Calculated values: densities of states near the Fermi level of crystals of four elements

The table below lists the densities of states near the Fermi level of 17 crystals of four elements, calculated with r2SCAN+rVV10 in VASP. For the relaxation of the structures, which was done first, PBEsol was used. No calculation is involved in the mean atomic mass, which is obtained from the formula of each crystal.

| crystal | structure | DOS within 0.2 eV of the Fermi level (states/eV per atom) | mean atomic mass (u) |
|---|---|---|---|
| LiGa3Hg3Bi | P4mm | 0.35 | 128.36 |
| LiPdRhBi | F-43m | 0.67 | 106.31 |
| YSbTeSe | R3m | 0.45 | 104.31 |
| CuAgPdSn | Pm | 0.33 | 99.14 |
| NiPtSiGe | Pm | 0.25 | 88.62 |
| NiCuPdSn | F-43m | 0.47 | 86.84 |
| TaWMo2P4 | P3m1 | 0.77 | 85.07 |
| Mn4AlPd2Bi | Cm | 0.62 | 83.57 |
| GaIn3SbN3 | Pm | 0.19 | 72.25 |
| NbSnPb2O6 | P4/mmm | 0.36 | 72.20 |
| Ta2V2WC5 | R-3m | 0.49 | 70.77 |
| TiNbPb2O6 | P4/mmm | 0.23 | 65.12 |
| Fe2Co2Ni3Pd | Pmm2 | 0.57 | 64.01 |
| Al4CoNiRh2 | I4mm | 0.42 | 53.92 |
| V2WMo2C5 | R-3m | 0.46 | 53.77 |
| Sr2RuSnO6 | P4/mmm | 0.39 | 49.10 |
| Mg2ZnCuO4 | P4mm | 0.13 | 30.19 |

No clear relation between the mean atomic mass and the density of states near the Fermi level is apparent in this table.